The table lists the shear modulus and longitudinal speed of sound of 8 crystals that contain aluminium, calculated with PET-OMat-S in UPET.

| crystal | structure | shear modulus (GPa) | longitudinal speed of sound (km/s) |
|---|---|---|---|
| Sc4Al3Ru | Im-3m | 58 | 6.5 |
| TiAlBi2O6 | R3 | 43 | 4.6 |
| AlNi | P4/mmm | 73 | 6.6 |
| Al2NiAgSn2 | P-6m2 | 9 | 3.5 |
| AlIn5As3N3 | P3m1 | 28 | 4.4 |
| AlNiCu2 | P2/m | 53 | 5.5 |
| Cr4AlN3 | P6_3/mmc | 82 | 7.3 |
| AlNi2Ge | Heusler | 39 | 5.2 |

Values of the longitudinal speed of sound range from 3.5 km/s for Al2NiAgSn2 to 7.3 km/s for Cr4AlN3. Crystals with a higher shear modulus tend to have a higher longitudinal speed of sound as well, though not without exceptions. The tendency does not hold for TiAlBi2O6 compared with AlNi2Ge. With shear modulus values of 43 GPa and 39 GPa, their longitudinal speeds of sound are 4.6 km/s and 5.2 km/s, so the longitudinal speed of sound of TiAlBi2O6 is lower.